This table gives the elastic constant C44 and heat capacity at 300 K of 11 crystals of space group I4/mmm. Every value was computed with PBEsol using Quantum ESPRESSO.

| crystal | C44 (GPa) | isobaric heat capacity at 300 K (J/(K·mol of atoms)) |
|---|---|---|
| In | 13 | 26.7 |
| Rb2HgO2 | 9 | 23.5 |
| LaRh2Si2 | 102 | 23.1 |
| LaRu2Si2 | 76 | 22.7 |
| YRu2Si2 | 76 | 22.4 |
| TaAl3 | 110 | 22.3 |
| Ni2Si | 79 | 22.3 |
| NbAl3 | 110 | 22.1 |
| VAl3 | 108 | 21.9 |
| Zr2HfN3 | 124 | 20.0 |
| HfTi2N3 | 146 | 19.3 |

Elastic constant C44 and heat capacity at 300 K tend to move in opposite directions here: where the elastic constant C44 is higher, the heat capacity at 300 K is usually lower. Consider LaRh2Si2 and YRu2Si2. Although the elastic constant C44 of LaRh2Si2 is higher (102 GPa against 76 GPa), its heat capacity at 300 K is higher: 23.1 J/(K·mol of atoms) against 22.4 J/(K·mol of atoms).